## Computed band gaps of selected crystals of space group R3m

For 10 crystals of space group R3m, the band gaps were calculated with GPAW 26.7.0 at the PBE level. The results are given in the table. The mean atomic mass was determined from the formula of each crystal, not from the calculations.

| crystal | band gap (eV) | mean atomic mass (u) |
|---|---|---|
| CdHgTeSe | 0.0 | 130 |
| AlSbP2 | 0.0 | 53 |
| Co3Ag3Sn2 | 0.0 | 92 |
| HfNbSiC | 0.0 | 78 |
| LuAgPF | 0.4 | 83 |
| K4PbTeC | 1.1 | 72 |
| ZnBeTeSe | 1.4 | 70 |
| SiC | 1.9 | 20 |
| ZrTiPb2O6 | 2.7 | 65 |
| Na3LiBrCl3 | 4.5 | 33 |

A larger band gap is, in most cases, accompanied by a lower mean atomic mass. A departure from this tendency is seen for K4PbTeC and AlSbP2. Although the band gap of K4PbTeC (1.1 eV) is larger than that of AlSbP2 (0.0 eV), its mean atomic mass is higher, at 72 u against 53 u.